## Densities of states near the Fermi level of crystals of space group C2/m

The table below lists the densities of states near the Fermi level of 8 crystals of space group C2/m, calculated with PBE in GPAW 26.7.0. All structures used here had first been relaxed with PBEsol. The mean atomic mass is taken from the formula of each crystal, not from the calculations.

```
crystal      DOS within 0.2 eV of the Fermi level (states/eV per atom)  mean atomic mass (u)
AgIrRu2                                                           1.34                 125.6
TaFeSi2Pb2                                                        0.58                 117.9
PtGe3Te2Se2                                                       0.43                 103.3
InPt4Sb                                                           0.39                 169.5
Sr2NbRuO6                                                         0.33                  46.5
Li4AlAgSn2                                                        0.25                  50.0
Ga2AsN                                                            0.12                  57.1
CrMoB8                                                            0.11                  23.4
```

Crystals with a higher density of states near the Fermi level mostly also have a higher mean atomic mass. For TaFeSi2Pb2 (density of states near the Fermi level 0.58 states/eV per atom, mean atomic mass 117.9 u) and InPt4Sb (density of states near the Fermi level 0.39 states/eV per atom, mean atomic mass 169.5 u), the tendency fails: the higher density of states near the Fermi level belongs to TaFeSi2Pb2, yet its mean atomic mass is lower. The density of states near the Fermi level ranges from 0.11 states/eV per atom for CrMoB8 to 1.34 states/eV per atom for AgIrRu2.